Computed formation energy, lattice parameter a, effective hole mass and effective electron mass of crystals of space group P3m1 that contain nitrogen

The following table reports calculated values of the formation energy, lattice parameter a, effective hole mass and effective electron mass for 6 crystals of space group P3m1 that contain nitrogen, obtained at the PBEsol level in CP2K 2026.2.

| crystal | formation energy (eV/atom) | a (Å) | hole mass (mₑ) | electron mass (mₑ) |
|---|---|---|---|---|
| YAlN2 | -1.36 | 3.480 | 1.92 | 0.25 |
| YScGaN3 | -1.35 | 3.243 | 0.61 | 0.35 |
| InBN2 | 0.03 | 3.058 | 0.35 | 0.16 |
| LaAlInN3 | -0.60 | 3.352 | 0.66 | 0.41 |
| HfCdN2 | -1.00 | 3.294 | 0.37 | 0.22 |
| ScAlN2 | -1.60 | 3.341 | 2.85 | 1.08 |

The largest lattice parameter a in the set belongs to YAlN2 (3.480 Å), and the smallest to InBN2 (3.058 Å). In most of these crystals a larger lattice parameter a is matched by a larger effective hole mass, although this holds as a tendency rather than a rule. One departure from the trend concerns YAlN2 and ScAlN2. Although the lattice parameter a of YAlN2 is larger, at 3.480 Å compared with 3.341 Å, its effective hole mass is smaller, 1.92 mₑ against 2.85 mₑ.